For 13 crystals of space group P-3c1, the lattice parameter a, maximum atomic spin moment and band gap on the k-point mesh were calculated with PBE+U, using VASP. The values are collected below. A gap below 0.1 eV counts as zero. Mean atomic masses are given for comparison. They follow from the formula and are not an output of the calculations.

| crystal | a (Å) | max. spin moment of an atom (μB) | gap on the k-point mesh (eV) | mean atomic mass (u) |
|---|---|---|---|---|
| Nb2Mn2Zn2O9 | 5.320 | 4.6 | 2.00 | 38.0 |
| Ta2Mn2Co2O9 | 5.275 | 4.6 | 0.13 | 48.9 |
| Ta2Mn4O9 | 5.382 | 4.6 | 3.03 | 48.4 |
| Ta2Co4O9 | 5.212 | 2.7 | 2.23 | 49.4 |
| V2Mn4O9 | 5.256 | 4.6 | 1.08 | 31.0 |
| Ta2Mn2Zn2O9 | 5.299 | 4.6 | 2.31 | 49.8 |
| V2Mn2Co2O9 | 5.165 | 4.5 | 0.79 | 31.6 |
| V2Co4O9 | 5.091 | 2.7 | 1.14 | 32.1 |
| Nb2Co4O9 | 5.218 | 2.7 | 2.15 | 37.7 |
| V4Cu2O9 | 5.059 | 1.5 | 0.00 | 31.7 |
| Mg4V2O9 | 5.084 | 0.0 | 2.22 | 22.9 |
| Zn2Fe2Ir2O9 | 5.207 | 4.2 | 0.00 | 51.4 |
| Mg2Co2Ir2O9 | 5.119 | 2.4 | 0.00 | 46.3 |

On the whole, the lattice parameter a rises with the maximum atomic spin moment: where the maximum atomic spin moment is larger, the lattice parameter a tends to be larger too. V2Mn2Co2O9 and Nb2Co4O9 go the other way. Although the maximum atomic spin moment of V2Mn2Co2O9 is larger (4.5 μB versus 2.7 μB), its lattice parameter a of 5.165 Å is smaller than the 5.218 Å found for Nb2Co4O9.